Below are the surface energy and mean nearest-neighbour distance of 11 films that contain germanium. They were calculated with UPET, using PET-OMat-S.

| crystal | crystal structure | film | surface energy (J/m²) | mean nearest-neighbour distance (Å) |
|---|---|---|---|---|
| Ru2SiGe(100) | P2_1 | 9.5 Å | 1.78 | 2.46 |
| NiPtGe(100) | Pmmn | 5.6 Å | 1.14 | 2.37 |
| SiGePbC(11-20) | P3m1 | 5.7 Å | 0.76 | 2.08 |
| NiRuGe2(100) | P2_1 | 14.1 Å | 1.33 | 2.44 |
| GeSn2Pb(11-20) | P3m1 | 4.6 Å | 0.40 | 2.74 |
| TiSiGe(001) | C2/c | 8.7 Å | 1.47 | 2.55 |
| HfNiGe2(100) | Pmn2_1 | 5.8 Å | 1.18 | 2.50 |
| Co2SiGe(001) | P2_1 | 9.0 Å | 1.73 | 2.29 |
| Ti2SiGe(010) | C2/m | 3.6 Å | 1.54 | 2.65 |
| Si3Ge3Sn2C2(010) | Cm | 3.8 Å | 0.70 | 2.05 |
| Cu2GeSe3(100) | Imm2 | 10.1 Å | 0.28 | 2.39 |

The mean nearest-neighbour distance showed no clear dependence on surface energy across the table.